# Calculated values of band gap and volume per atom for crystals of space group I4_1/amd that contain oxygen

Here we gather the calculated band gap and volume per atom of 8 crystals of space group I4_1/amd that contain oxygen. Every value was obtained with PBEsol using VASP 6.6.1.

| crystal | band gap (eV) | volume per atom (Å³) |
|---|---|---|
| CaWO4 | 4.324 | 14.98 |
| CdFe2O4 | 0.000 | 11.58 |
| CaMoO4 | 3.746 | 14.77 |
| TaO2 | 0.000 | 11.66 |
| CaFe2O4 | 0.000 | 11.76 |
| ThGeO4 | 3.911 | 14.26 |
| WO2 | 0.000 | 10.71 |
| CaCrO4 | 2.227 | 13.53 |

Of all the crystals in the table, CaWO4 has the largest volume per atom, at 14.98 Å³, whereas WO2 has the smallest volume per atom, at 10.71 Å³. Crystals with a larger volume per atom tend to have a larger band gap as well, although this is a tendency rather than a strict rule. Compare CaMoO4 with ThGeO4: CaMoO4 has the larger volume per atom, 14.77 Å³ against 14.26 Å³, while its band gap of 3.746 eV is smaller than the 3.911 eV of ThGeO4.